**Minimum direct gaps of crystals that contain barium**

Using GPAW with LDA, minimum direct gaps were calculated for 9 crystals that contain barium. The table gives the results. All calculations start from structures relaxed with rev-vdW-DF2. Mean atomic masses come from the formulas, not from the calculations.

<table>
<tr><th>crystal</th><th>minimum direct gap (eV)</th><th>mean atomic mass (u)</th></tr>
<tr><td>BaSn2PbF8 (C2/m)</td><td>3.91</td><td>61.16</td></tr>
<tr><td>BaSn3O4 (Cm)</td><td>0.86</td><td>69.68</td></tr>
<tr><td>Ba2TaBiO6 (Pmm2)</td><td>2.24</td><td>76.06</td></tr>
<tr><td>BaPb2C2O6F2 (R-3m)</td><td>4.00</td><td>54.60</td></tr>
<tr><td>BaO (P4/nmm)</td><td>3.43</td><td>76.66</td></tr>
<tr><td>BaGeF4 (P4/nmm)</td><td>3.82</td><td>47.66</td></tr>
<tr><td>BaSnF4 (P4/nmm)</td><td>3.46</td><td>55.34</td></tr>
<tr><td>BaGeBr4 (P4/nmm)</td><td>2.31</td><td>88.26</td></tr>
<tr><td>BaGeCl4 (P4/nmm)</td><td>2.78</td><td>58.63</td></tr>
</table>

Of all entries, BaPb2C2O6F2 has the largest minimum direct gap (4.00 eV) and BaSn3O4 the smallest (0.86 eV). The mean atomic mass mostly runs against the minimum direct gap here, with some exceptions.

Compare BaSn2PbF8 with BaSnF4. The minimum direct gap of BaSn2PbF8 is 3.91 eV, that of BaSnF4 3.46 eV, and yet the mean atomic mass of BaSn2PbF8 (61.16 u) is higher than that of BaSnF4 (55.34 u). Here too the tendency breaks down. With 3.43 eV, BaO has a larger minimum direct gap than BaSn3O4 (0.86 eV). Its mean atomic mass of 76.66 u is nonetheless higher than the 69.68 u found for BaSn3O4. Averaged over the 4 crystals that contain fluorine, the minimum direct gap is 3.80 eV, against 2.32 eV for the rest.